## Table of formation energy and density of states near the Fermi level: crystals of three elements

Using VASP and PBEsol, the formation energy and density of states near the Fermi level were calculated for 12 crystals of three elements. The results are tabulated below. The mean atomic mass is not a calculated result but follows directly from the chemical formula.

```
crystal   structure  formation energy (eV/atom)  DOS within 0.2 eV of the Fermi level (states/eV per atom)  mean atomic mass (u)
Sc2AlP3       P-6m2                       −1.00                                                      0.190                 34.97
Nb2CN          P3m1                       −0.42                                                      0.683                 52.96
CrRu3Si4         R3                       −0.61                                                      0.538                 58.44
Ti4Ni3Ir     P4/mmm                       −0.50                                                      1.272                 69.97
NiCu2Sn      Pmn2_1                       −0.10                                                      0.439                 76.12
Al4CuPt3         R3                       −0.87                                                      0.237                 94.59
InAgSe2    I4_1/amd                       −0.32                                                      0.258                 95.16
Sc4HgPb       P-6m2                       −0.42                                                      1.401                 97.94
Hf2AlN     P6_3/mmc                       −1.21                                                      0.343                 99.49
Ta3P2C          R32                       −0.57                                                      0.667                102.80
GeSn2Pb       P-4m2                        0.14                                                      0.153                129.31
In2CuAu3       P4mm                       −0.11                                                      0.306                147.35
```

The density of states near the Fermi level and the mean atomic mass appear to be unrelated for the crystals considered here.